For 8 crystals of space group P4mm, we calculated formation energy, band gap and effective hole mass with PBE as implemented in CP2K 2026.2, and the results are collected below. Unlike the other columns, the mean atomic mass needs no calculation, since the formula fixes it. Band gaps calculated with PBE are usually smaller than measured ones.

| crystal | mean atomic mass (u) | formation energy (eV/atom) | band gap (eV) | hole mass (mₑ) |
|---|---|---|---|---|
| BaZrSnPbO6 | 65 | -2.27 | 1.97 | 1.7 |
| NaSc2NbO6 | 30 | -2.77 | 1.90 | 1.7 |
| KLaTaInO6 | 57 | -2.54 | 1.81 | 1.8 |
| Ba3HfTi2O9 | 55 | -3.20 | 1.73 | 1.2 |
| KScTaBiO6 | 57 | -2.14 | 1.69 | 1.3 |
| ZrTiSn2O6 | 47 | -2.33 | 1.61 | 0.5 |
| Ti2SnPbO6 | 52 | -2.29 | 1.14 | 0.6 |
| YSc2InN4 | 44 | -1.26 | 0.44 | 0.4 |

The effective hole mass runs from 0.4 mₑ for YSc2InN4 up to 1.8 mₑ for KLaTaInO6. On the whole, the effective hole mass follows the band gap: a crystal with a larger band gap usually has a larger effective hole mass. Look at BaZrSnPbO6 and KLaTaInO6 to see that the rule is not strict: BaZrSnPbO6 has a larger band gap (1.97 eV against 1.81 eV), but a smaller effective hole mass (1.7 mₑ against 1.8 mₑ). Taking the 3 crystals that contain titanium on their own gives a mean effective hole mass of 0.8 mₑ, against 1.4 mₑ for the others.